### Crystals of two elements and their density and volume per atom

In this section I turn to 8 crystals of two elements. Their density and volume per atom, as listed below, come from calculations with B86bPBE that I carried out in ABACUS. The column of mean atomic masses stands apart from the others: its values follow from the composition alone.

```
crystal             density (g/cm³)  mean atomic mass (u)  volume per atom (Å³)
PbTe (rock salt)                7.8                 167.4                 35.69
HgTe (zinc blende)              7.3                 164.1                 37.16
BaO (rock salt)                 5.8                  76.7                 21.96
InP (zinc blende)               4.6                  72.9                 26.36
GaAs (zinc blende)              5.0                  72.3                 23.95
ZnSe (zinc blende)              5.1                  72.2                 23.73
MgO (rock salt)                 3.5                  20.2                  9.66
LiF (rock salt)                 2.5                  13.0                  8.45
```

There is a tendency, though not a strict one, for the mean atomic mass to increase with the density. Consider ZnSe and InP. The density is 5.1 g/cm³ for ZnSe and 4.6 g/cm³ for InP, so ZnSe has the higher density. Its mean atomic mass, however, is lower: 72.2 u, as against 72.9 u.

The lower density of InP compared with ZnSe comes entirely from the space its atoms occupy. Its volume per atom is 26.36 Å³, whereas that of ZnSe is 23.73 Å³, and this outweighs the heavier atoms of InP. No crystal in the table exceeds PbTe in density (7.8 g/cm³), and none falls below LiF (2.5 g/cm³).